# Crystals that contain lead: minimum direct gap, volume per atom and maximum zone-centre phonon frequency without LO shift

Here we give the minimum direct gap, volume per atom and maximum zone-centre phonon frequency without LO shift of 10 crystals that contain lead. The values come from LDA calculations in CP2K. The mean atomic mass is not a calculated result. It follows from the formula.

| crystal | minimum direct gap (eV) | volume per atom (Å³) | max. phonon at Γ, no LO shift (cm⁻¹) | mean atomic mass (u) |
|---|---|---|---|---|
| Si2PbC3 (I-4m2) | 1.4 | 12.056 | 776 | 50 |
| Sc2SnPbO6 (R-3) | 3.3 | 13.566 | 680 | 51 |
| Y2SnPbO6 (R-3) | 3.2 | 14.677 | 630 | 60 |
| SnPbBi2O6 (R-3) | 1.4 | 15.643 | 592 | 84 |
| CdPb2SeS2 (P3m1) | 0.4 | 23.628 | 236 | 112 |
| SnPbSeC (P3m1) | 0.5 | 24.224 | 643 | 104 |
| SnPbTeS (R3m) | 0.2 | 27.312 | 166 | 121 |
| SnPbTe2 (R-3m) | 0.2 | 31.294 | 113 | 145 |
| SnPbTe2 (P4/nmm) | 0.2 | 31.348 | 104 | 145 |
| HgPbI4 (R-3m) | 1.6 | 36.728 | 134 | 153 |

- The mean atomic mass and the maximum zone-centre phonon frequency without LO shift tend to move in opposite ways. A higher mean atomic mass usually comes with a lower maximum zone-centre phonon frequency without LO shift.
- Among the departures from this tendency is HgPbI4. Its mean atomic mass of 153 u exceeds the 145 u of SnPbTe2 (P4/nmm), whereas its maximum zone-centre phonon frequency without LO shift (134 cm⁻¹) is higher than the 104 cm⁻¹ found for SnPbTe2 (P4/nmm).
- Of all crystals here, Si2PbC3 has the highest maximum zone-centre phonon frequency without LO shift. Its value is 776 cm⁻¹. The lowest maximum zone-centre phonon frequency without LO shift belongs to SnPbTe2 (P4/nmm), with 104 cm⁻¹.
- The maximum zone-centre phonon frequency without LO shift averages 128 cm⁻¹ over the 3 crystals that contain tellurium. Over the other crystals it averages 527 cm⁻¹.